Crystals of space group P4/mmm that contain oxygen: volume per atom and density

Calculations with PBE in VASP 6.6.1 gave the volume per atom and density shown here. The set covers 14 crystals of space group P4/mmm that contain oxygen. The column of mean atomic mass needs no calculation. The formula fixes it.

| crystal | volume per atom (Å³) | mean atomic mass (u) | density (g/cm³) |
|---|---|---|---|
| CaAlO4 | 11.2 | 22 | 3.24 |
| Ti2NO | 9.7 | 31 | 5.38 |
| Zn2GaO2 | 15.8 | 46 | 4.88 |
| SeO | 12.5 | 47 | 6.33 |
| Na2Nb2O | 19.1 | 50 | 4.32 |
| GaInO2 | 12.9 | 54 | 6.95 |
| BaZrO3 | 29.1 | 55 | 3.16 |
| Ga3BiO4 | 14.7 | 60 | 6.81 |
| TaPbO4 | 11.9 | 75 | 10.48 |
| LiHf2O2 | 15.9 | 79 | 8.29 |
| Al2W2O | 19.8 | 88 | 7.35 |
| Sn2TeO | 26.3 | 95 | 6.02 |
| MgHf2O | 20.1 | 99 | 8.19 |
| Sb2Te4O | 33.5 | 110 | 5.45 |

Of all entries, Sb2Te4O shows the largest volume per atom, 33.5 Å³. At the other end is Ti2NO, with 9.7 Å³. A larger volume per atom usually goes with a higher mean atomic mass in this table. The trend fails for Zn2GaO2 against TaPbO4. Volume per atom: 15.8 Å³ and 11.9 Å³. Mean atomic mass: 46 u and 75 u. The mean atomic mass of Zn2GaO2 is lower despite the larger volume per atom.